# Calculated net spin moments per atom of crystals of space group P3m1 that contain selenium

For 12 crystals of space group P3m1 that contain selenium, we calculated the net spin moments per atom with r2SCAN in VASP, and the results are collected in the table below. All calculations were performed on structures relaxed beforehand with PBEsol. The column of mean atomic masses follows from the composition alone and required no calculation.

<table>
<tr><th>crystal</th><th>mean atomic mass (u)</th><th>net moment per atom (μB)</th></tr>
<tr><td>FePb2TeSe2</td><td>125.96</td><td>0.67</td></tr>
<tr><td>CrPb2TeSe2</td><td>125.32</td><td>0.55</td></tr>
<tr><td>MnHgSe2</td><td>103.37</td><td>1.25</td></tr>
<tr><td>ZrHfVSe6</td><td>88.28</td><td>0.22</td></tr>
<tr><td>CrCuTeSe</td><td>80.53</td><td>0.75</td></tr>
<tr><td>MnCoTeSe</td><td>80.11</td><td>1.48</td></tr>
<tr><td>CrCoTeSe</td><td>79.38</td><td>1.25</td></tr>
<tr><td>Cr5FeTe3Se3</td><td>77.96</td><td>1.79</td></tr>
<tr><td>MnZnSe2</td><td>69.56</td><td>1.25</td></tr>
<tr><td>Mn2PdSe2S</td><td>67.72</td><td>1.33</td></tr>
<tr><td>Mn6TeSe4S</td><td>67.10</td><td>2.49</td></tr>
<tr><td>Mn4SeS3</td><td>49.36</td><td>2.50</td></tr>
</table>

- With few exceptions, the net spin moment per atom is smaller where the mean atomic mass is higher.
- Exceptions do occur. MnCoTeSe has a higher mean atomic mass than MnZnSe2 (80.11 u against 69.56 u), yet its net spin moment per atom is larger (1.48 μB against 1.25 μB).
- A further exception is FePb2TeSe2 compared with ZrHfVSe6: its mean atomic mass is higher (125.96 u against 88.28 u), yet its net spin moment per atom is larger (0.67 μB against 0.22 μB).
- Separating the 3 crystals that contain sulfur from the rest gives mean net spin moments per atom of 2.11 μB and 1.02 μB, respectively.
- The mean atomic mass hardly distinguishes Mn2PdSe2S (67.72 u) from Mn6TeSe4S (67.10 u), but the net spin moment per atom does, at 1.33 μB and 2.49 μB.
- Mn4SeS3 shows the largest net spin moment per atom in the set, 2.50 μB, and ZrHfVSe6 the smallest, 0.22 μB.